We calculate the substitution energy, change in volume per atom and distance to the site's neighbours of 16 antimony-doped crystals with r2SCAN in GPAW 26.7.0, and the table below gives the results.

| crystal | crystal structure | defect | substitution energy (eV) | change in volume (%) | mean distance to neighbours (Å) |
|---|---|---|---|---|---|
| C | diamond | Sb-doped, cell of 32 atoms | 14.778 | 10.1 | 1.9180 |
| Si3Ge3N8 | P31c | Sb-doped, cell of 28 atoms | 3.807 | 2.8 | 2.0261 |
| Ge2SiN4 | I-42d | Sb-doped, cell of 28 atoms | 3.548 | 3.3 | 2.0669 |
| Be3CdSeS3 | P3m1 | Sb-doped, cell of 32 atoms | 3.528 | 1.8 | 2.3611 |
| SiGe2C3 | Cm | Sb-doped, cell of 36 atoms | 2.300 | 1.8 | 2.2043 |
| Co2NiS4 | spinel | Sb-doped, cell of 28 atoms | 2.127 | 5.6 | 2.4534 |
| Al5As2P3 | R3m | Sb-doped, cell of 30 atoms | 1.138 | 1.7 | 2.5856 |
| SiGe2 | P3m1 | Sb-doped, cell of 24 atoms | 1.075 | 2.9 | 2.6069 |
| SiGe6 | R-3m | Sb-doped, cell of 42 atoms | 1.034 | 1.8 | 2.6336 |
| SiGe | P6_3mc | Sb-doped, cell of 32 atoms | 0.990 | 2.0 | 2.5988 |
| Si5Ge7 | P3m1 | Sb-doped, cell of 36 atoms | 0.964 | 1.9 | 2.6218 |
| SiSn | zinc blende | Sb-doped, cell of 32 atoms | 0.956 | 0.6 | 2.6389 |
| ZrSnSe2S2 | Cc | Sb-doped, cell of 24 atoms | 0.617 | 0.3 | 2.6772 |
| Nb3Ge | Pm-3n | Sb-doped, cell of 32 atoms | -0.022 | 1.1 | 2.9398 |
| AuSnBi | P3m1 | Sb-doped, cell of 27 atoms | -0.035 | -0.2 | 2.7436 |
| Li2CdPd | Heusler | Sb-doped, cell of 32 atoms | -0.206 | 3.1 | 2.7684 |

The distance to the site's neighbours is largest for Sb-doped Nb3Ge, at 2.9398 Å, and smallest for Sb-doped C, at 1.9180 Å. Crystals with a higher substitution energy mostly have a smaller distance to the site's neighbours. Sb-doped Be3CdSeS3 and Sb-doped SiGe2C3 go against this tendency. The substitution energy of Sb-doped Be3CdSeS3 is higher (3.528 eV against 2.300 eV), yet its distance to the site's neighbours is larger (2.3611 Å against 2.2043 Å). The report treats neutral defects and gives their energies for atom exchange with the pure elements.